Computed lattice parameter a, elastic constant C11 and elastic constant C13 for a set of crystals of space group P-62m that contain arsenic

Each of the 8 crystals of space group P-62m that contain arsenic in this table has its lattice parameter a, elastic constant C11 and elastic constant C13 from a MACE-MPA-0 calculation run in MACE.

```
crystal	a (Å)	C11 (GPa)	C13 (GPa)
Ta6As5P	5.8464	329.3	155
Mn3Co3AsP2	5.9083	230.1	98
Nb6As5P	5.9205	240.3	122
Ni6BAs2	6.0333	269.2	154
MnCoAs	6.1189	229.2	102
Ni2As	6.1259	221.2	140
Mn3Co3Sb2As	6.4075	168.9	81
Hf3As2S3	7.1018	185.4	37
```

A larger lattice parameter a generally goes with a lower elastic constant C11 here, although individual crystals may not follow it. Ni6BAs2 and Mn3Co3AsP2 do not fit the pattern. The lattice parameter a of Ni6BAs2, 6.0333 Å, is larger than that of Mn3Co3AsP2, 5.9083 Å, but its elastic constant C11 is higher: 269.2 GPa versus 230.1 GPa. No other crystal in the table reaches the lattice parameter a of Hf3As2S3, 7.1018 Å, and none falls below that of Ta6As5P, 5.8464 Å.